## Crystals of space group Fm-3m that contain oxygen: calculated maximum zone-centre phonon frequency without LO shift, lattice parameter a, minimum optical phonon frequency and density

The table below lists the calculated maximum zone-centre phonon frequency without LO shift, lattice parameter a, minimum optical phonon frequency and density of 14 crystals of space group Fm-3m that contain oxygen. All values were obtained with MACE-MPA-0 in MACE 0.3.16.

| crystal | max. phonon at Γ, no LO shift (cm⁻¹) | a (Å) | min. optical phonon at Γ (cm⁻¹) | density (g/cm³) |
|---|---|---|---|---|
| Ca2ScRuO6 | 835.7 | 7.9741 | -215.7 | 4.22 |
| Ca2ScTaO6 | 879.6 | 8.0817 | -226.1 | 5.06 |
| SrCaSn2O6 | 799.0 | 8.1768 | -215.0 | 5.60 |
| Ca2CuOsO6 | 719.8 | 7.8876 | -239.5 | 5.82 |
| SrTi2PbO6 | 779.1 | 7.9209 | -151.4 | 6.50 |
| TaInGe2O6 | 872.7 | 8.1728 | -248.3 | 6.53 |
| Sr2NbAuO6 | 744.2 | 8.2662 | -181.5 | 6.60 |
| Ce2ZrCoO6 | 747.7 | 8.0703 | -255.6 | 6.65 |
| La2ScBiO6 | 746.1 | 8.5150 | -288.0 | 6.75 |
| Ba2ZrPbO6 | 711.8 | 8.6013 | -110.4 | 6.98 |
| Ba2TlRuO6 | 627.5 | 8.4714 | -115.2 | 7.39 |
| BaSrHf2O6 | 794.1 | 8.3467 | -117.9 | 7.74 |
| ScPb2SbO6 | 747.5 | 8.1995 | -138.4 | 8.16 |
| TaSnPb2O6 | 533.9 | 8.2797 | -152.0 | 9.48 |

The lattice parameter a ranges from 7.8876 Å for Ca2CuOsO6 up to 8.6013 Å for Ba2ZrPbO6. There is a broad tendency for the lattice parameter a to be larger in crystals whose density is higher. Compare ScPb2SbO6 with La2ScBiO6. The density is higher for ScPb2SbO6 (8.16 g/cm³ against 6.75 g/cm³), but the lattice parameter a of ScPb2SbO6 is smaller (8.1995 Å against 8.5150 Å). Of the entries, 3 crystals contain barium, and their mean lattice parameter a is 8.4731 Å, whereas the remaining crystals average 8.1404 Å.

The phonon frequencies are tabulated with imaginary modes given as negative numbers, so any negative value signals that the structure is unstable as it stands.